**Computed maximum gap near the Fermi level and maximum atomic spin moment for point defects in crystals that contain nitrogen**

This table gathers maximum gap near the Fermi level and maximum atomic spin moment for 8 point defects in crystals that contain nitrogen. All of them came from revPBE calculations run in SIESTA 5.4.2. All crystal structures had been relaxed beforehand using PBEsol.

```
crystal   crystal structure                                      defect  max. gap near the Fermi level (eV)  max. spin moment of an atom (μB)
V3Ga3N8                  Pm   N vacancy (site 5 of 8), cell of 27 atoms                                 0.5                              0.42
ScInN2                P-3m1  Sc vacancy (site 1 of 2), cell of 35 atoms                                 1.3                              0.23
Ge3Sn3N8               R-3m  Ge vacancy (6-fold site), cell of 27 atoms                                 0.2                              0.54
Al5GaN6                P31m                                     16.7% C                                 3.5                              0.51
Si2GeN4                  Pm                   C-doped, cell of 28 atoms                                 1.9                              0.70
Si3N4                P6_3/m                   C-doped, cell of 28 atoms                                 2.5                              0.54
Si2N2O               Cmc2_1                  Cl-doped, cell of 30 atoms                                 3.6                              0.26
Hf3N2O3                Cmcm                  Nb-doped, cell of 32 atoms                                 2.6                              0.70
```

Knowing the maximum atomic spin moment of a crystal here said little about its maximum gap near the Fermi level. At one end of the range was Cl-doped Si2N2O, with a maximum gap near the Fermi level of 3.6 eV. At the other was the Ge vacancy in Ge3Sn3N8, with 0.2 eV.